For 16 crystals of space group P6_3/mmc that contain nitrogen, the density, lattice parameter a and maximum zone-centre phonon frequency without LO shift given below were calculated with PBEsol, using the unnamed plane-wave code. Unlike the other columns, the mean atomic mass is obtained directly from the formula and not from the calculations.

| crystal | mean atomic mass (u) | density (g/cm³) | a (Å) | max. phonon at Γ, no LO shift (cm⁻¹) |
|---|---|---|---|---|
| YNbN2 | 52.46 | 7.3 | 3.16 | 664 |
| CdWN2 | 81.07 | 12.0 | 2.95 | 656 |
| AlW2N | 102.17 | 13.4 | 2.81 | 610 |
| Ti2SiN | 34.46 | 4.8 | 2.95 | 605 |
| ZrHfN2 | 74.43 | 10.6 | 3.17 | 588 |
| Ti3GaN2 | 40.22 | 5.8 | 2.98 | 588 |
| Ti3AlN2 | 33.10 | 4.7 | 2.97 | 587 |
| HfNbN2 | 74.85 | 11.4 | 3.06 | 579 |
| Ti3InN2 | 47.74 | 6.4 | 3.03 | 577 |
| Sn2SN2 | 59.50 | 6.6 | 3.56 | 571 |
| YTi2N | 49.66 | 5.2 | 3.06 | 568 |
| Hf2AlN | 99.49 | 10.7 | 3.17 | 548 |
| YN | 51.46 | 5.1 | 3.99 | 437 |
| CdAgN | 78.10 | 8.5 | 3.82 | 328 |
| CaCuN | 39.21 | 5.0 | 3.54 | 284 |
| SrCuN | 55.06 | 6.2 | 3.63 | 277 |

YN has the largest lattice parameter a in the table, 3.99 Å. The smallest value, 2.81 Å, belongs to AlW2N. A larger lattice parameter a tends to accompany a lower maximum zone-centre phonon frequency without LO shift, though not in every case. YNbN2 departs from this tendency: its lattice parameter a is larger than that of Ti3AlN2 (3.16 Å against 2.97 Å), yet its maximum zone-centre phonon frequency without LO shift is higher (664 cm⁻¹ against 587 cm⁻¹).